The table below lists 10 crystals of space group I4/mmm with their elastic constant C13, linear thermal expansion coefficient at 300 K and density of states near the Fermi level. All values were calculated with PBEsol in Quantum ESPRESSO.

```
crystal   C13 (GPa)  linear thermal expansion at 300 K (×10⁻⁶/K)  DOS within 0.2 eV of the Fermi level (states/eV per atom)
SrCd2Si2      48.58                                         17.3                                                       0.30
YAg2          69.07                                         14.3                                                       0.41
VAl3          49.08                                         10.0                                                       0.21
In            43.77                                         30.0                                                       0.44
MoSi2         96.31                                          6.6                                                       0.09
ScAg2         75.39                                         13.4                                                       0.40
YC2           22.19                                         10.0                                                       0.26
Zr2HfCN2     108.83                                          5.7                                                       0.25
ZrPd2Si2     150.56                                          9.4                                                       0.53
Ni2Si        173.07                                          8.4                                                       0.41
```

The elastic constant C13 ranges from 22.19 GPa for YC2 up to 173.07 GPa for Ni2Si. Crystals with a larger linear thermal expansion coefficient at 300 K tend to have a lower elastic constant C13, though not in every case. Compare YAg2 with YC2: YAg2 has a larger linear thermal expansion coefficient at 300 K (14.3 ×10⁻⁶/K versus 10.0 ×10⁻⁶/K), and still its elastic constant C13 of 69.07 GPa is higher than the 22.19 GPa of YC2. Another exception is ZrPd2Si2: it has a larger linear thermal expansion coefficient at 300 K than MoSi2 (9.4 ×10⁻⁶/K versus 6.6 ×10⁻⁶/K), but its elastic constant C13 is higher (150.56 GPa versus 96.31 GPa).